Band gaps of crystals with the rock-salt structure

Below are band gaps of 8 crystals with the rock-salt structure, calculated with PBEsol using PySCF. Geometries come from an earlier relaxation with r2SCAN. The mean atomic mass column is taken from the formula, not calculated.

| crystal | band gap (eV) | mean atomic mass (u) |
|---|---|---|
| YbTe | 0.000 | 150 |
| RbCl | 4.734 | 60 |
| SnSe | 0.000 | 99 |
| CsCl | 4.741 | 84 |
| AlN | 4.527 | 20 |
| LiCl | 6.188 | 21 |
| CdTe | 0.000 | 120 |
| KCl | 5.008 | 37 |

Down the group, the band gap is not monotonic (KCl 5.008 eV, RbCl 4.734 eV, CsCl 4.741 eV). Crystals with a larger band gap mostly have a lower mean atomic mass. Compare CsCl and AlN: the band gap of CsCl is larger (4.741 eV against 4.527 eV), while its mean atomic mass is higher (84 u against 20 u). Split the table: the 4 crystals that contain chlorine average 5.168 eV in band gap, the others 1.132 eV.